**Computed formation energy and lattice parameter a across crystals of the NiAs type**

For 7 crystals of the NiAs type, formation energy and lattice parameter a were calculated with UPET 0.3.1 at the PET-OMat-S level, and the results are collected below.

```
crystal  formation energy (eV/atom)   a (Å)
IrSn                         -0.230  4.0212
ZrAs                         -1.110  3.7778
ZrSi                         -0.497  3.7560
PtTe                         -0.217  4.2643
GdN                          -1.319  3.4608
YS                           -1.914  3.8174
CoPd                          0.094  2.6867
```

At 4.2643 Å, the lattice parameter a of PtTe is the largest in the set, while CoPd comes lowest with 2.6867 Å. No clear connection between lattice parameter a and formation energy appears in these results. Similar lattice parameters a do not mean similar formation energies, as ZrAs and YS show with 3.7778 Å and 3.8174 Å against -1.110 eV/atom and -1.914 eV/atom.